Calculated surface energy and mean nearest-neighbour distance for films with (001) faces that contain niobium

Below you'll find 9 films with (001) faces that contain niobium with their surface energy and mean nearest-neighbour distance. These are calculated values. The method was SevenNet-0, run in SevenNet.

| crystal | crystal structure | film | surface energy (J/m²) | mean nearest-neighbour distance (Å) |
|---|---|---|---|---|
| Nb4AlTe8(001) | F-43m | 5.6 Å | 0.12 | 2.70 |
| YNbO4(001) | P2/c | 10.5 Å | 0.84 | 1.97 |
| Nb3N5(001) | Cmcm | 10.3 Å | 1.02 | 1.96 |
| Ta2NbGe6(001) | C222 | 13.6 Å | 1.11 | 2.66 |
| NbC(001) | rock salt | 6.7 Å | 1.61 | 2.19 |
| Ta2NbSi6(001) | C222 | 6.6 Å | 1.65 | 2.59 |
| Ta2NbC3(001) | I4/mmm | 6.7 Å | 1.70 | 2.18 |
| Hf2NbN3(001) | Immm | 4.7 Å | 2.42 | 2.15 |
| Nb(001) | bcc | 6.6 Å | 2.62 | 2.79 |

Nb(001) comes out with the highest surface energy, 2.62 J/m². At the other end is Nb4AlTe8(001), with 0.12 J/m². Knowing the surface energy of a crystal here tells you little about its mean nearest-neighbour distance.